Density, Fermi velocity and elastic constant C12 of crystals that contain titanium: calculated values

Listed below are 7 crystals that contain titanium together with their density, Fermi velocity and elastic constant C12. These quantities were computed with HSE06, and the calculations were run in the unnamed code.

| crystal | structure | density (g/cm³) | mean Fermi velocity (×10⁵ m/s) | C12 (GPa) |
|---|---|---|---|---|
| TiTaW2 | Heusler | 15.18 | 6.202 | 193.31 |
| TiNi3 | Cu3Au type | 8.20 | 2.931 | 163.81 |
| TiNbMo2 | F-43m | 8.64 | 6.201 | 153.45 |
| TiAlPt2 | P4/mmm | 13.19 | 5.460 | 127.59 |
| Ti2AlMo | P4/mmm | 5.68 | 4.873 | 109.76 |
| TiCu2 | P6/mmm | 7.32 | 5.255 | 93.98 |
| TiAl | P4/mmm | 3.88 | 5.437 | 60.27 |

The highest elastic constant C12 in the table belongs to TiTaW2, with 193.31 GPa. The lowest elastic constant C12 is that of TiAl, with 60.27 GPa. A higher elastic constant C12 is, for the most part, accompanied by a higher density. TiNi3 and TiAlPt2 do not follow the tendency. The elastic constant C12 is 163.81 GPa for TiNi3 and 127.59 GPa for TiAlPt2, so higher for TiNi3, while the density of TiNi3 (8.20 g/cm³) is lower than that of TiAlPt2 (13.19 g/cm³).